## Films that contain nitrogen: electron affinity, ionisation energy and band gap

The table below has 11 films that contain nitrogen in it. The columns are electron affinity, ionisation energy and band gap. None of it is measured. It all comes from LDA runs in SIESTA. Before these runs, the structures had already been relaxed, using PBEsol.

| crystal | crystal structure | film | electron affinity (eV) | ionisation energy (eV) | band gap (eV) |
|---|---|---|---|---|---|
| NaSi2N3(110) | Cmc2_1 | 9.5 Å | 1.319 | 4.59 | 3.3 |
| SiGeN2O(010) | Cc | 5.6 Å | 4.492 | 6.55 | 2.1 |
| ZnGeN2(100) | Pna2_1 | 5.4 Å | 4.236 | 5.84 | 1.6 |
| MgGeN2(100) | Pna2_1 | 11.0 Å | 3.552 | 4.93 | 1.4 |
| Ga3AsN2(100) | Imm2 | 5.1 Å | 4.464 | 5.40 | 0.9 |
| YSc2InN4(100) | I-4m2 | 6.9 Å | 2.964 | 3.80 | 0.8 |
| Y2ScInN4(11-20) | R3m | 8.4 Å | 2.653 | 3.30 | 0.6 |
| Si2GeN4(010) | P2_1/m | 4.4 Å | 5.471 | 6.11 | 0.6 |
| InN(11-20) | wurtzite | 7.1 Å | 5.007 | 5.63 | 0.6 |
| Y2Sc3N5(100) | C2/m | 19.0 Å | 2.590 | 2.93 | 0.3 |
| YScN2(010) | C2/m | 5.0 Å | 2.795 | 2.96 | 0.2 |

Put the ionisation energy next to the electron affinity. Mostly, when one goes up, so does the other. Here's an exception. The ionisation energy of NaSi2N3(110), 4.59 eV, is higher than the 2.96 eV of YScN2(010). Even so, the electron affinity of NaSi2N3(110) is smaller: 1.319 eV, where YScN2(010) has 2.795 eV.